### Crystals of three elements compared by formation energy, density and mean nearest-neighbour distance

Using SevenNet-0+D3(BJ) in SevenNet, we computed the formation energy, density and mean nearest-neighbour distance of 12 crystals of three elements. The table summarizes what came out. Note for newcomers: the mean atomic mass column comes from the chemical formula, not from the calculations.

```
crystal	structure	mean atomic mass (u)	formation energy (eV/atom)	density (g/cm³)	mean nearest-neighbour distance (Å)
SnSiO4	P-6m2	35	-2.02	2.570	1.6910
HfSiO4	F222	45	-3.06	4.023	1.7312
InAsO4	P3_121	42	-1.39	4.680	1.7778
ZnSiN2	R3m	30	-0.64	4.774	1.7867
Ge2CO2	I-4m2	38	-0.67	5.267	1.8453
HfSi6C7	R3m	31	-0.27	4.666	1.8921
LuAlO3	I4/mcm	50	-3.42	8.486	1.9447
MgIn2O4	spinel	45	-1.98	5.788	2.0815
LuYO3	R-3c	62	-3.58	7.489	2.1781
HfTiCl8	P-1	51	-1.87	3.331	2.3251
Ga2SbAs	Pmm2	84	-0.18	5.460	2.5272
RbAuI3	C2/m	133	-0.94	5.569	2.8646
```

There is no clear connection here between mean atomic mass and formation energy.